# Computed band gap on the k-point mesh and net spin moment per atom for crystals that contain fluorine

Below are calculated values for 13 crystals that contain fluorine. The table gives the band gap on the k-point mesh and net spin moment per atom, computed with r2SCAN in VASP 6.6.1. These calculations start from structures relaxed with a different method, PBE+U. Gaps under 0.1 eV are given as zero.

| crystal | gap on the k-point mesh (eV) | net moment per atom (μB) |
|---|---|---|
| ZnCoAgF6 (P-31c) | 0.00 | 0.444 |
| MnFeO2F2 (Pmc2_1) | 0.00 | 0.167 |
| KCoPdF5 (Imma) | 0.66 | 0.000 |
| Sr2CoO3F (P4/nmm) | 0.66 | 0.000 |
| Cs3RbV2F12 (P-4m2) | 0.82 | 0.111 |
| MgVF5 (C2/c) | 0.99 | 0.286 |
| Cs2KNi2F9 (P6_3/mmc) | 1.05 | 0.429 |
| NaMn3F7 (Imma) | 1.87 | 0.000 |
| Rb3FeF5 (P4/mbm) | 2.18 | 0.445 |
| Ca3FeO4F (I4/mcm) | 2.45 | 0.000 |
| RbKNi2F6 (P4/mmm) | 3.13 | 0.000 |
| LiInNiF6 (P-31c) | 3.23 | 0.222 |
| NaLaMn2F8 (I422) | 3.60 | 0.000 |

In this table, the net spin moment per atom and the band gap on the k-point mesh show no clear relation. The net spin moment per atom of ZnCoAgF6 is 0.444 μB, close to the 0.445 μB of Rb3FeF5. The band gap on the k-point mesh, however, is 0.00 eV for ZnCoAgF6 and 2.18 eV for Rb3FeF5.